### Crystals that contain antimony: minimum direct gap, minimum optical phonon frequency, mean nearest-neighbour distance and maximum zone-centre phonon frequency without LO shift

For this part of the report, 10 crystals that contain antimony were calculated with r2SCAN+D3(BJ)-ATM in the unnamed plane-wave code, and their minimum direct gap, minimum optical phonon frequency, mean nearest-neighbour distance and maximum zone-centre phonon frequency without LO shift are given in the table.

| crystal | structure | minimum direct gap (eV) | min. optical phonon at Γ (cm⁻¹) | mean nearest-neighbour distance (Å) | max. phonon at Γ, no LO shift (cm⁻¹) |
|---|---|---|---|---|---|
| K2Al2Sb2O7 | P-3m1 | 4.03 | 49.00 | 1.95 | 1012.07 |
| Ba2AlSbO6 | P4/mmm | 1.55 | 116.48 | 2.12 | 686.01 |
| K5CuSb2 | R-3m | 1.53 | 38.94 | 3.13 | 248.30 |
| SbI3Cl8 | P-1 | 1.49 | 40.41 | 2.43 | 356.33 |
| B6Sb5P | P31m | 1.26 | 103.30 | 2.13 | 696.16 |
| Al2InSbP2 | P3m1 | 1.03 | 48.75 | 2.43 | 432.06 |
| Al2SbAs | P3m1 | 1.03 | 38.56 | 2.52 | 380.39 |
| Al3Sb2As | P3m1 | 0.72 | 35.41 | 2.56 | 367.31 |
| GaAlSb2 | P3m1 | 0.56 | 45.82 | 2.65 | 324.27 |
| In4SbP3 | P-43m | 0.38 | 56.32 | 2.60 | 305.41 |

At the top end, the maximum zone-centre phonon frequency without LO shift of K2Al2Sb2O7 was 1012.07 cm⁻¹. At the bottom end was K5CuSb2, with a maximum zone-centre phonon frequency without LO shift of 248.30 cm⁻¹. Crystals with a higher maximum zone-centre phonon frequency without LO shift tended to have a smaller mean nearest-neighbour distance. This did not hold for Al2SbAs and SbI3Cl8. The maximum zone-centre phonon frequency without LO shift of Al2SbAs was higher, 380.39 cm⁻¹ against 356.33 cm⁻¹, yet its mean nearest-neighbour distance was larger, 2.52 Å against 2.43 Å.